Estimated Vickers hardness, elastic constant C12 and longitudinal speed of sound across crystals of space group R3m

Here are 9 crystals of space group R3m with their estimated Vickers hardness, elastic constant C12 and longitudinal speed of sound. The values come from PET-OMat-S calculations run in UPET.

| crystal | estimated Vickers hardness (GPa) | C12 (GPa) | longitudinal speed of sound (km/s) |
|---|---|---|---|
| GaIn2BSb4 | 3.09 | 32.39 | 3.630 |
| AlGa4Sb3P2 | 4.74 | 33.45 | 4.530 |
| Ga7Sb4P3 | 4.79 | 32.12 | 4.417 |
| Al5As3P2 | 6.34 | 44.81 | 6.414 |
| AlGa3InP5 | 6.58 | 42.91 | 5.841 |
| GaAlP2 | 7.34 | 46.55 | 6.737 |
| Si6SnC | 7.73 | 61.83 | 6.966 |
| Si11GeC2 | 8.73 | 50.68 | 7.902 |
| AlGa2B2P5 | 9.24 | 51.15 | 7.343 |

At the top end for longitudinal speed of sound is Si11GeC2 with 7.902 km/s. At the bottom is GaIn2BSb4 with 3.630 km/s. Going up in longitudinal speed of sound, the estimated Vickers hardness mostly goes up as well: a higher longitudinal speed of sound tends to come with a higher estimated Vickers hardness. A case that breaks the pattern is AlGa4Sb3P2. Its longitudinal speed of sound is higher than that of Ga7Sb4P3 (4.530 km/s vs. 4.417 km/s), and still its estimated Vickers hardness is lower, 4.74 GPa against 4.79 GPa for Ga7Sb4P3. Taking the 3 crystals that contain antimony as one group, their mean longitudinal speed of sound is 4.192 km/s, while the other crystals average 6.867 km/s.